# Crystals of space group R-3m compared by effective electron mass and band gap

Using SIESTA, the effective electron mass and band gap of 13 crystals of space group R-3m were calculated with WC. The results are set out in the table below. All structures had first been relaxed with PBEsol, and the calculations were then done on them.

```
crystal     electron mass (mₑ)  band gap (eV)
BaSr3F8                   0.50          6.893
K5Br2Cl3                  0.42          4.747
CuScO2                    0.66          2.276
GaAlN2                    0.33          2.247
AlCuO2                    0.65          1.985
ScGaN2                    0.49          1.366
Ba3Mn2O8                  1.63          0.955
NiO                       0.94          0.821
Sc3InN4                   0.40          0.591
Mg6SnO7                   0.81          0.563
PtSn3Se2S6                0.63          0.527
GaInN2                    0.28          0.423
PtSn3Se8                  0.50          0.329
```

In this table, band gap and effective electron mass show no clear relation to each other. The mean effective electron mass is 0.94 mₑ for the 5 crystals that contain oxygen and 0.44 mₑ for the rest of the table.